Calculations with r2SCAN, performed in VASP, provide the band gap and maximum zone-centre phonon frequency without LO shift of the 13 crystals of space group P-43m gathered in the following table. The column for mean atomic mass is derived from the chemical formula rather than from the calculations.

```
crystal,band gap (eV),"max. phonon at Γ, no LO shift (cm⁻¹)",mean atomic mass (u)
In7Au4Sb,0.00,145.6,142.78
Lu3YNi4Sb4,0.31,214.2,111.30
Cu3AsSe4,0.00,216.7,72.68
Ga3InAs4,0.54,249.7,77.96
Ge5Sn3,0.00,250.5,89.91
In4As3P,0.30,297.1,89.38
In4SbP3,0.34,299.5,84.25
Ga4Sb3P,0.20,308.6,84.39
Ga4As3P,1.25,342.9,66.83
Ga4AsP3,1.57,358.7,55.84
Al4As3P,1.69,401.0,45.46
Ag4SO,1.07,505.0,79.92
GaAl3N4,4.00,724.9,25.84
```

In terms of maximum zone-centre phonon frequency without LO shift, the table spans from In7Au4Sb, at 145.6 cm⁻¹, up to GaAl3N4, at 724.9 cm⁻¹. A larger band gap generally goes along with a higher maximum zone-centre phonon frequency without LO shift in this set. Among the departures from this tendency is Ga3InAs4. Its band gap of 0.54 eV exceeds the 0.20 eV of Ga4Sb3P, whereas its maximum zone-centre phonon frequency without LO shift (249.7 cm⁻¹) is lower than the 308.6 cm⁻¹ found for Ga4Sb3P. The mean maximum zone-centre phonon frequency without LO shift is 242.0 cm⁻¹ among the 4 crystals that contain antimony and 371.8 cm⁻¹ among the remaining ones. A consistent decline in maximum zone-centre phonon frequency without LO shift appears down the group in the series Al4As3P 401.0 cm⁻¹, Ga4As3P 342.9 cm⁻¹, In4As3P 297.1 cm⁻¹.